Screening point defects in crystals that contain nickel by change in volume per atom and distance to the site's neighbours

Here we give the change in volume per atom and distance to the site's neighbours for 8 point defects in crystals that contain nickel. These are calculated values, obtained with PBEsol in VASP 6.6.1.

```
crystal	crystal structure	defect	change in volume (%)	mean distance to neighbours (Å)
Mn2Fe3Ni7	Fmmm	14.3% Ag	6.2	2.59
MnFe2Ni9	Cmmm	11.1% Ag	5.3	2.58
Al5Ni3	P4/mmm	16.7% Au	4.6	2.79
Ti4Ni4Si3Ge	Pm	25% Sc	3.1	2.76
Co2NiSi6	P-3m1	Al-doped, cell of 36 atoms	2.6	2.49
AlNi	CsCl type	25% Cr	2.1	2.50
Al3Ni5	Cmmm	20% Cu, −2% biaxial strain in the (001) plane	1.3	2.56
TlNi2S2	I4/mmm	Se-doped, cell of 25 atoms	1.0	2.38
```

In this set, a larger change in volume per atom generally comes with a larger distance to the site's neighbours, although the relation is not strict. Compare Mn2Fe3Ni7 with 14.3% Ag and Al5Ni3 with 16.7% Au. The change in volume per atom of Mn2Fe3Ni7 with 14.3% Ag (6.2 %) is larger than that of Al5Ni3 with 16.7% Au (4.6 %), but the distance to the site's neighbours of Mn2Fe3Ni7 with 14.3% Ag (2.59 Å) is smaller than that of Al5Ni3 with 16.7% Au (2.79 Å). Of all the crystals in the table, Al5Ni3 with 16.7% Au has the largest distance to the site's neighbours (2.79 Å) and Se-doped TlNi2S2 has the smallest distance to the site's neighbours (2.38 Å).